## Point defects in crystals that contain indium: distance to the site's neighbours and change in volume per atom

The table below gives the distance to the site's neighbours and change in volume per atom of 9 point defects in crystals that contain indium. I calculated all values with LDA in VASP 6.6.1.

```
crystal	crystal structure	defect	mean distance to neighbours (Å)	change in volume (%)
AlInO3	R3c	Cd-doped, cell of 40 atoms	2.269	0.1
Al5InN6	P3m1	16.7% C	2.094	1.2
GaInSbAs	P3m1	Ge-doped, cell of 36 atoms	2.525	-0.3
GaIn2N3	P3m1	C-doped, cell of 36 atoms	2.067	0.5
InAlSb2	R3m	Ge-doped, cell of 28 atoms	2.734	0.8
InMo3Se3	P6_3/m	Ga-doped, cell of 28 atoms	3.309	-1.7
AlGaIn4N6	P3m1	25% Sn	2.148	1.4
Sc5InN6	P-3m1	Sn-doped, cell of 48 atoms	2.214	-0.3
In	I4/mmm	Al-doped, cell of 27 atoms	3.212	-0.9
```

As a tendency, the change in volume per atom and the distance to the site's neighbours run in opposite directions: the crystals whose change in volume per atom is larger mostly have a distance to the site's neighbours that is smaller. The tendency does not hold for Ge-doped InAlSb2 and Sn-doped Sc5InN6. The change in volume per atom is 0.8 % for Ge-doped InAlSb2 and -0.3 % for Sn-doped Sc5InN6, so it is larger for Ge-doped InAlSb2, whereas the distance to the site's neighbours of Ge-doped InAlSb2 (2.734 Å) is larger than that of Sn-doped Sc5InN6 (2.214 Å). Averaged over the 4 crystals that contain nitrogen, the distance to the site's neighbours is 2.131 Å. For the rest of the table, the mean is 2.810 Å. The distance to the site's neighbours is largest for Ga-doped InMo3Se3 and smallest for C-doped GaIn2N3, with values of 3.309 Å and 2.067 Å.